For 12 crystals of space group P-6m2, the bulk modulus, maximum zone-centre phonon frequency without LO shift, elastic constant C44 and shear modulus were calculated at the PBE level using GPAW. The results are collected in the following table.

```
crystal	bulk modulus (GPa)	max. phonon at Γ, no LO shift (cm⁻¹)	C44 (GPa)	shear modulus (GPa)
Cs3IBr2	9.31	90.1	5	4
CdCu2Sn	73.27	225.5	23	14
Ca3Te2Se	39.43	246.7	21	23
BaAlGa	36.17	257.6	22	24
La2Se2S	47.81	305.1	6	10
TiMoGe2	144.13	308.2	110	71
TaNbP2	193.87	393.3	192	120
HfMoN2	292.35	525.8	180	184
Ta2SeC	217.60	535.1	160	141
TiNbAlC	160.79	639.6	126	115
TaNbN2	328.90	646.4	205	212
SiC	191.85	860.6	106	157
```

The shear modulus is highest for TaNbN2 and lowest for Cs3IBr2, at 212 GPa and 4 GPa respectively. A higher shear modulus mostly goes with a higher bulk modulus in this table. An exception: BaAlGa has a higher shear modulus than CdCu2Sn (24 GPa and 14 GPa), but the bulk modulus of BaAlGa, 36.17 GPa, is lower than that of CdCu2Sn, 73.27 GPa. Averaged over the 3 crystals that contain tantalum, the shear modulus is 158 GPa, compared with 67 GPa for the remaining crystals.